### Computed band gap and lattice parameter a of crystals of space group F-43m that contain nitrogen

This table records the calculated band gap and lattice parameter a for 9 crystals of space group F-43m that contain nitrogen. All calculations were done with PBE in VASP 6.6.1.

```
crystal,band gap (eV),a (Å)
MgSc2N2F2,2.2,9.11
Zr5SnN8,0.9,9.16
ZnSnN2,0.0,9.66
YFeNi4N8,0.0,8.29
AlGa7N8,1.8,9.06
GaAlN2,2.6,8.95
Ge5SnN8,1.4,8.47
MgZnGa4N4F4,0.0,8.84
Hf5SiN8,1.1,8.88
```

With a lattice parameter a of 9.11 Å for MgSc2N2F2 and 9.16 Å for Zr5SnN8, the two crystals were close in lattice parameter a, yet their band gap came out clearly apart, at 2.2 eV and 0.9 eV. Comparing the lattice parameter a with the band gap gave no clear pattern for the crystals in the table.

We did not determine whether every crystal in the list can be made. Some of them exist only on paper, and calculations of this kind do not decide the question.